Calculated mean nearest-neighbour distance and band gap of sheets that contain tungsten

The table summarizes rVV10 results from the unnamed code for the mean nearest-neighbour distance and band gap of 11 sheets that contain tungsten.

<table>
<tr><th>crystal</th><th>form</th><th>mean nearest-neighbour distance (Å)</th><th>band gap (eV)</th></tr>
<tr><td>Zr2TiWTe8</td><td>2 layers</td><td>2.824</td><td>0.00</td></tr>
<tr><td>WMoTe3S</td><td>single layer</td><td>2.598</td><td>1.14</td></tr>
<tr><td>WSe2</td><td>single layer</td><td>2.572</td><td>1.52</td></tr>
<tr><td>WMoTe2S2</td><td>2 layers</td><td>2.544</td><td>0.85</td></tr>
<tr><td>W2Mo3Se7S3</td><td>single layer</td><td>2.504</td><td>1.48</td></tr>
<tr><td>Ag2WSe4</td><td>2 layers</td><td>2.480</td><td>1.01</td></tr>
<tr><td>Nb2W2MoS10</td><td>2 layers</td><td>2.445</td><td>0.00</td></tr>
<tr><td>NbW2S6</td><td>2 layers</td><td>2.444</td><td>0.00</td></tr>
<tr><td>TaWMoS6</td><td>2 layers</td><td>2.443</td><td>0.00</td></tr>
<tr><td>WMoO6</td><td>single layer</td><td>1.791</td><td>1.23</td></tr>
<tr><td>CrW2MoO12</td><td>single layer</td><td>1.750</td><td>1.10</td></tr>
</table>

For these crystals, the mean nearest-neighbour distance and the band gap appear to vary independently of each other.